## Calculated band gap, electron affinity and ionisation energy of films with (001) faces

The table below covers 8 films with (001) faces. For each one it gives the band gap, electron affinity and ionisation energy as I computed them with LDA in CP2K. Before these calculations, the geometries had already been relaxed with PBE.

| crystal | crystal structure | film | band gap (eV) | electron affinity (eV) | ionisation energy (eV) |
|---|---|---|---|---|---|
| NaVO3(001) | C2/c | 5.6 Å | 3.050 | 4.4 | 7.49 |
| TiO2(001) | C2/m | 12.7 Å | 2.340 | 4.9 | 7.25 |
| Na2SO4(001) | Fddd | 15.6 Å | 4.438 | 2.7 | 7.13 |
| Al2O3(001) | C2/m | 5.5 Å | 2.845 | 4.0 | 6.87 |
| ZrTiO4(001) | P2/c | 10.3 Å | 2.192 | 4.3 | 6.49 |
| ZrO2(001) | I4_1/amd | 13.5 Å | 2.911 | 3.4 | 6.26 |
| Ge(001) | P4_32_12 | 8.9 Å, H-capped | 1.304 | 3.5 | 4.77 |
| Sc4InN5(001) | I4/m | 6.8 Å | 1.135 | 3.2 | 4.37 |

The ionisation energy and the band gap follow each other fairly well: a higher ionisation energy mostly means a larger band gap, with some exceptions. It doesn't hold for every pair. For TiO2(001) I get an ionisation energy of 7.25 eV and a band gap of 2.340 eV, for ZrO2(001) an ionisation energy of 6.26 eV and a band gap of 2.911 eV, so TiO2(001) has the higher ionisation energy but its band gap is smaller.